The minimum direct gaps of crystals that contain zirconium

For this part of the work we calculated the minimum direct gaps of 13 crystals that contain zirconium, using WC as implemented in GPAW, and the results are collected in the table below. The structures used here were relaxed beforehand with PBE. No calculation stands behind the mean atomic mass, which we obtained from the formula of each crystal.

```
crystal             mean atomic mass (u)  minimum direct gap (eV)
LiZrCuS3 (Cmcm)                     43.0                      0.5
ZrSiC2 (P6_3mc)                     35.8                      0.6
ZrHfSn2O6 (P4/mmm)                  60.3                      1.7
ZrTiO4 (Cmmm)                       33.8                      2.2
ZrSnPb2O6 (P4/mmm)                  72.0                      2.3
ZrTiO4 (P-4m2)                      33.8                      2.4
ZrTiPb2O6 (Imm2)                    64.9                      2.6
MgZrO3 (Cm)                         32.7                      3.0
NaZrTiBiO6 (Cm)                     46.7                      3.1
ZrHfO4 (Cmmm)                       55.6                      3.5
ZrHfO4 (C2/m)                       55.6                      3.5
ZrHfO4 (Pc)                         55.6                      3.8
Ca2ZrHfO6 (P4mm)                    44.6                      3.8
```

If we group together the 5 crystals that contain hafnium, their mean minimum direct gap comes to 3.3 eV, while the other crystals average 2.1 eV. Knowing the mean atomic mass of a crystal in this table tells us little about its minimum direct gap. The calculations do not establish that all of these crystals can be made, and some of them are purely hypothetical.